## Calculated minimum optical phonon frequency, bulk modulus, formation energy and Young's modulus of crystals of space group Imm2

Below are the minimum optical phonon frequency, bulk modulus, formation energy and Young's modulus of 14 crystals of space group Imm2. All values come from calculations with SevenNet-0 in SevenNet.

```
crystal     min. optical phonon at Γ (cm⁻¹)  bulk modulus (GPa)  formation energy (eV/atom)  Young's modulus (GPa)
Cd2SnTe2Se                               15                  44                       -0.37                  43.63
Si4Ge3Sn3                                41                  57                        0.08                  50.32
HfAu7Pt                                  42                 138                       -0.29                  34.58
SrCaRu2O6                                43                 158                       -1.80                 106.79
AlIn2SbAs2                               49                  46                       -0.24                  46.43
Al2B3Sb5                                 54                  78                        0.25                  74.42
AlGa2SbAs2                               66                  52                       -0.30                  56.43
NbW3Si7Ge                                72                 191                       -0.38                 155.91
HfTiRuN3                                 73                 232                       -1.07                 150.33
ZrHf3N4                                 104                 266                       -1.74                 285.05
VNiPt                                   107                 190                       -0.44                 135.89
TaNbP2                                  110                 193                       -0.93                 189.35
ZrTiCrN3                                140                 263                       -1.26                 251.53
SiC                                     223                 148                        0.08                 220.42
```

Among these crystals, SiC has the highest minimum optical phonon frequency, at 223 cm⁻¹, while Cd2SnTe2Se has the lowest, at 15 cm⁻¹. Taken over the whole table, a higher minimum optical phonon frequency is mostly found together with a higher Young's modulus. Compare SrCaRu2O6 and AlGa2SbAs2. Although the Young's modulus of SrCaRu2O6 is higher (106.79 GPa against 56.43 GPa), its minimum optical phonon frequency (43 cm⁻¹) is lower than the 66 cm⁻¹ of AlGa2SbAs2.